### Data set: films with (110) faces and their mean nearest-neighbour distance and minimum direct gap

This exercise uses calculated data for 6 films with (110) faces. The table gives mean nearest-neighbour distance and minimum direct gap, obtained with PBE in VASP 6.6.1.

```
crystal        crystal structure                     film  mean nearest-neighbour distance (Å)  minimum direct gap (eV)
Pb2SeS(110)               P4/mmm                    9.0 Å                                2.944                    0.751
InSb(110)            zinc blende                    7.0 Å                                2.869                    0.776
Cd3TeSe2(110)                  –  13 Å, Te at the surface                                2.673                    0.893
InAgSe2(110)               I-42d                    8.8 Å                                2.591                    1.013
GaAs(110)            zinc blende                    4.1 Å                                2.428                    1.728
SiO2(110)                  I-42d                   12.5 Å                                1.605                    3.719
```

Here the relation is strict. Ranking by the mean nearest-neighbour distance gives precisely the reversed ranking by the minimum direct gap. The largest minimum direct gap in the table belongs to SiO2(110), at 3.719 eV. The smallest belongs to Pb2SeS(110), at 0.751 eV.